Below you'll find 14 crystals that contain silicon with their minimum direct gap and mean nearest-neighbour distance. These are calculated values. The method was LDA, run in SIESTA. Unlike the other columns, the mean atomic mass is fixed by the formula.

| crystal | structure | minimum direct gap (eV) | mean nearest-neighbour distance (Å) | mean atomic mass (u) |
|---|---|---|---|---|
| Y2Pd2SiTe | R3m | 0.69 | 2.677 | 91.06 |
| MgSiSb2 | Pna2_1 | 1.05 | 2.615 | 73.98 |
| Si5Sn3 | P-43m | 0.54 | 2.458 | 62.07 |
| SiGe5 | Imm2 | 0.45 | 2.413 | 65.21 |
| Si7Sn | I-42m | 0.53 | 2.375 | 39.41 |
| Si3Ge | Pmma | 0.56 | 2.363 | 39.22 |
| Si9Ge | I-4m2 | 0.42 | 2.354 | 32.54 |
| Si9Ge | R3m | 1.33 | 2.351 | 32.54 |
| SiSnC2 | P-4m2 | 2.09 | 1.978 | 42.70 |
| Si3Ge2SnN8 | C2/m | 1.11 | 1.854 | 32.88 |
| SiO2 | Pbcn | 5.86 | 1.757 | 20.03 |
| Sc2Si2O7 | C2/m | 4.63 | 1.704 | 23.46 |
| HfSi2O6 | C222 | 5.18 | 1.648 | 36.74 |
| SiO2 | Fd-3m | 6.70 | 1.606 | 20.03 |

Crystals with a larger mean nearest-neighbour distance mostly have a smaller minimum direct gap. It is a tendency, not a strict rule. Compare Y2Pd2SiTe with Si9Ge (I-4m2). Y2Pd2SiTe has the larger mean nearest-neighbour distance of the two, 2.677 Å against 2.354 Å. Its minimum direct gap is still larger, 0.69 eV against 0.42 eV.

Another exception is MgSiSb2 compared with Si7Sn. MgSiSb2 has the larger mean nearest-neighbour distance, at 2.615 Å against 2.375 Å. Its minimum direct gap is nonetheless larger, at 1.05 eV against 0.53 eV for Si7Sn. Averaged over the 4 crystals that contain oxygen, the minimum direct gap is 5.59 eV. For the rest it is 0.88 eV.